The table lists the ionisation energy, electron affinity and mean nearest-neighbour distance of 15 films that contain arsenic, calculated with PBE in VASP 6.6.1.

```
crystal             crystal structure                     film  ionisation energy (eV)  electron affinity (eV)  mean nearest-neighbour distance (Å)
LuYBiAs(11-20)                    R3m                    6.3 Å                    3.91                    3.89                                 2.90
NaAlAsI(110)                     Fmmm                    5.9 Å                    4.43                    3.73                                 2.62
Al6Ga4Sb5As5(100)                   –   8 Å, Sb at the surface                    4.58                    3.99                                 2.50
Al10Ga5Sb6As9(100)                  –  10 Å, Sb at the surface                    4.64                    4.27                                 2.49
AlGa2Sb2As(010)                     –   9 Å, As at the surface                    4.65                    3.91                                 2.58
GaInSbAs(11-20)                   R3m                    8.8 Å                    4.73                    4.01                                 2.61
Ga3B2SbAs4(11-20)                 R3m                    7.7 Å                    4.91                    4.07                                 2.28
Ga2In3As4P(100)                  Imm2                    6.3 Å                    4.91                    4.52                                 2.55
In2AsP(11-20)                     R3m                    8.6 Å                    5.07                    4.07                                 2.58
Ga4As3P(010)                       Cm                    6.0 Å                    5.10                    4.72                                 2.43
Al5SbAs3P(11-20)                  R3m                    6.1 Å                    5.13                    5.00                                 2.46
Ga5AsP4(100)                     Imm2                    5.9 Å                    5.32                    4.85                                 2.37
Al4GaSb2As3(11-20)                R3m                    4.2 Å                    5.33                    3.68                                 2.47
Al3Ga2As5(100)                  I-4m2                    4.1 Å                    5.47                    3.71                                 2.42
RbAsF6(11-20)                     R-3                    7.8 Å                    9.44                    4.29                                 1.93
```

Crystals with a higher ionisation energy generally have a smaller mean nearest-neighbour distance. Although Al4GaSb2As3(11-20) has a higher ionisation energy than Ga3B2SbAs4(11-20) (5.33 eV and 4.91 eV), its mean nearest-neighbour distance of 2.47 Å is larger than the 2.28 Å of Ga3B2SbAs4(11-20). Of the crystals listed, RbAsF6(11-20) has the highest ionisation energy (9.44 eV) and LuYBiAs(11-20) the lowest (3.91 eV).